The table collects calculated volume per atom and density for 15 crystals that contain ytterbium. The method was MACE-MPA-0, and the program MACE 0.3.16. The mean atomic mass follows from the formula of each crystal and is not among the calculated results.

\begin{tabular}{lrrrr}
\hline
crystal & structure & volume per atom (Å³) & density (g/cm³) & mean atomic mass (u) \\
\hline
YbH2 & Pnma & 11.27 & 8.60 & 58 \\
Yb2SO & P4/mmm & 18.02 & 9.08 & 99 \\
YbBiSb & Amm2 & 29.94 & 9.31 & 168 \\
YbTe & rock salt & 31.83 & 7.84 & 150 \\
YbBi2ClO4 & P4/mmm & 17.71 & 8.09 & 86 \\
YbTlSeS & R3m & 25.78 & 7.87 & 122 \\
YbS & rock salt & 22.61 & 7.53 & 103 \\
YbScSi2 & Amm2 & 20.25 & 5.62 & 69 \\
Yb3SnO & Pm-3m & 21.99 & 9.88 & 131 \\
YbSi & Cmcm & 22.70 & 7.36 & 101 \\
YbNb2O6 & P4/mmm & 13.67 & 6.14 & 51 \\
Yb2TiSnO6 & P4/mmm & 12.25 & 8.25 & 61 \\
YbYAl2O6 & P-3m1 & 12.04 & 5.68 & 41 \\
YbZrSi2 & Amm2 & 19.60 & 6.79 & 80 \\
YbMg2 & P6\_3/mmc & 28.00 & 4.38 & 74 \\
\hline
\end{tabular}

Crystals with a higher mean atomic mass mostly have a larger volume per atom as well. An exception is Yb3SnO: its mean atomic mass is higher than that of YbMg2 (131 u against 74 u), yet its volume per atom is smaller (21.99 Å³ against 28.00 Å³). The comparison of YbBi2ClO4 with YbScSi2 provides a further case. For YbBi2ClO4 the mean atomic mass is 86 u, which is higher than the 69 u found for YbScSi2, and yet the volume per atom of YbBi2ClO4, at 17.71 Å³, is smaller than that of YbScSi2, at 20.25 Å³. Averaged over the 6 crystals that contain oxygen, the volume per atom is 15.95 Å³. Over the remaining crystals it is 23.55 Å³. Not every crystal considered here is necessarily one that can be made. Calculations of this type do not decide the question, and some of the crystals exist only on paper.